We look at 16 films that contain lithium. Their ionisation energy, electron affinity and minimum direct gap were calculated with HSE06@PBE. The code was GPAW. Geometry: relaxed with r2SCAN before the calculations shown here.

```
crystal        crystal structure    film  ionisation energy (eV)  electron affinity (eV)  minimum direct gap (eV)
LiInSe2(010)              Pna2_1   4.2 Å                   6.804                     3.6                    3.241
LiCl(110)              rock salt  10.7 Å                   7.707                     1.3                    6.380
Li4HN(001)                I4_1/a   7.4 Å                   3.221                     1.3                    2.121
Li2SiO3(110)              Cmc2_1   4.7 Å                   6.910                     1.5                    5.442
LiGaO2(010)               Pna2_1   9.6 Å                   7.801                     3.3                    4.546
NaLiSiH6(110)              F-43m   7.5 Å                   5.288                     2.6                    2.725
LiInO2(110)             I4_1/amd   9.2 Å                   6.610                     3.6                    3.050
Li2O(111)           antifluorite   5.3 Å                   5.146                     1.0                    4.182
Li2S(110)           antifluorite   4.0 Å                   5.948                     1.6                    4.377
Li9Bi2Sb(001)               Immm  21.0 Å                   4.201                     3.1                    1.151
LiMgAs(110)         half-Heusler   4.4 Å                   4.936                     2.7                    2.330
Li2SO4(001)               P2_1/c   7.9 Å                   8.293                     0.8                    7.479
LiBr(001)              rock salt   8.3 Å                   7.387                     1.5                    6.022
LiGaSe2(110)               I-42d   8.3 Å                   6.678                     3.3                    3.358
Li2HCl(11-20)               R-3m   5.0 Å                   5.872                     1.5                    4.428
LiHC2O2(010)                 P-1   4.7 Å                   7.284                     2.8                    4.524
```

As a rule, a higher ionisation energy comes with a larger minimum direct gap. The rule is not strict. LiInSe2(010) and Li2HCl(11-20) are one exception. The ionisation energy of LiInSe2(010) is higher (6.804 eV against 5.872 eV). But its minimum direct gap is smaller (3.241 eV against 4.428 eV). LiInO2(110) and Li2O(111) are another exception. The ionisation energy of LiInO2(110) is higher, 6.610 eV against 5.146 eV. Yet its minimum direct gap is smaller: 3.050 eV against 4.182 eV. The largest minimum direct gap in the table belongs to Li2SO4(001). The smallest belongs to Li9Bi2Sb(001).